# Table of mean nearest-neighbour distance, minimum direct gap and energy above the bulk for sheets that contain antimony

This table holds mean nearest-neighbour distance, minimum direct gap and energy above the bulk for 19 sheets that contain antimony, each obtained from PBE+D3(BJ) calculations run in VASP 6.6.1.

| crystal | form | mean nearest-neighbour distance (Å) | minimum direct gap (eV) | energy above the bulk (J/m²) |
|---|---|---|---|---|
| VSbC2 | 2 layers | 2.00 | 1.0 | 0.466 |
| Sb4Se5S | single layer | 2.69 | 1.0 | 0.536 |
| Sb4SeS5 | 2 layers | 2.70 | 0.4 | 0.372 |
| Ga2BiSbTe6 | single layer | 2.70 | 0.5 | 0.357 |
| Ga2Sb4Te3Se6 | 2 layers | 2.71 | 0.4 | 0.451 |
| In2Sb2Te3S3 | single layer | 2.72 | 0.3 | 0.371 |
| Sb2SeSI2 | single layer | 2.75 | 1.8 | 0.538 |
| SbAsTeSe2 | 2 layers | 2.78 | 0.5 | 0.461 |
| AgSbBr4 | 2 layers | 2.81 | 1.4 | 0.223 |
| Bi2Sb2TeSe3S2 | 2 layers | 2.81 | 0.4 | 0.403 |
| InSbTe2S | single layer | 2.85 | 0.9 | 0.387 |
| ScBi2SbTe4Se2 | single layer | 2.89 | 1.2 | 0.404 |
| InSb3Te4Se2 | single layer | 2.91 | 0.7 | 0.482 |
| ScBi2SbTe6 | 2 layers | 2.97 | 0.6 | 0.471 |
| InSb3Te6 | 2 layers | 2.99 | 0.5 | 0.478 |
| InBiSb2Te6 | single layer | 2.99 | 0.8 | 0.460 |
| InBiSb4Te9 | single layer | 3.00 | 0.8 | 0.456 |
| InBi2Sb3Te9 | single layer | 3.01 | 0.8 | 0.457 |
| BiSb7Te12 | single layer | 3.02 | 0.9 | 0.469 |

Of all entries, BiSb7Te12 reaches the largest mean nearest-neighbour distance (3.02 Å), while VSbC2 has the smallest (2.00 Å). Sorting by energy above the bulk gives no recognizable pattern in mean nearest-neighbour distance. VSbC2: energy above the bulk 0.466 J/m², mean nearest-neighbour distance 2.00 Å. InBiSb2Te6: energy above the bulk 0.460 J/m², mean nearest-neighbour distance 2.99 Å. Close in energy above the bulk, far apart in mean nearest-neighbour distance.